### Table of computed work function, surface energy and net spin moment per atom for films that contain chromium

This table gives calculated values of the work function, surface energy and net spin moment per atom for 12 films that contain chromium. The calculations used PBEsol and were carried out in SIESTA 5.4.2.

| crystal | crystal structure | film | work function (eV) | surface energy (J/m²) | net moment per atom (μB) |
|---|---|---|---|---|---|
| CrB2(10-11) | P6/mmm | 9.6 Å | 5.16 | 1.6 | 0.000 |
| Zr2Ti2CrN5(010) | Immm | 8.7 Å | 2.77 | 1.5 | 0.281 |
| HfTiCrN3(110) | I4mm | 6.5 Å | 2.73 | 1.5 | 0.441 |
| ZrCrN2(110) | P4/mmm | 4.4 Å | 2.48 | 1.5 | 0.637 |
| CrO2(001) | P4_2/mnm | 7.2 Å | 5.82 | 1.9 | 0.665 |
| CrSb2(101) | I4/mcm | 10.6 Å | 4.33 | 0.8 | 0.692 |
| CrCuSe2(11-20) | R3m | 3.7 Å | 4.95 | 0.5 | 0.750 |
| CrSb(11-20) | NiAs type | 3.9 Å | 5.01 | 1.0 | 1.502 |
| Cr2SbTe(11-20) | P-6m2 | 8.0 Å | 4.32 | 1.0 | 1.646 |
| CrTe(11-20) | NiAs type | 4.0 Å | 4.08 | 0.5 | 1.815 |
| Mn3CrTe4(10-10) | P-3m1 | 7.1 Å | 4.49 | 0.7 | 1.951 |
| Mn2CrSe3(100) | Immm | 3.7 Å | 4.49 | 0.6 | 2.273 |

As a rule, though with some deviations, the crystals whose net spin moment per atom is larger are those whose surface energy is lower. One deviation concerns CrO2(001) and Zr2Ti2CrN5(010). The net spin moment per atom is larger for CrO2(001), at 0.665 μB against 0.281 μB, but the surface energy of CrO2(001), 1.9 J/m², is higher than that of Zr2Ti2CrN5(010), 1.5 J/m².

Among the crystals in the table, Mn2CrSe3(100) has the largest net spin moment per atom, at 2.273 μB, and CrB2(10-11) has the smallest net spin moment per atom, at 0.000 μB. The 3 crystals that contain tellurium have a mean net spin moment per atom of 1.804 μB, while the remaining crystals have a mean of 0.805 μB.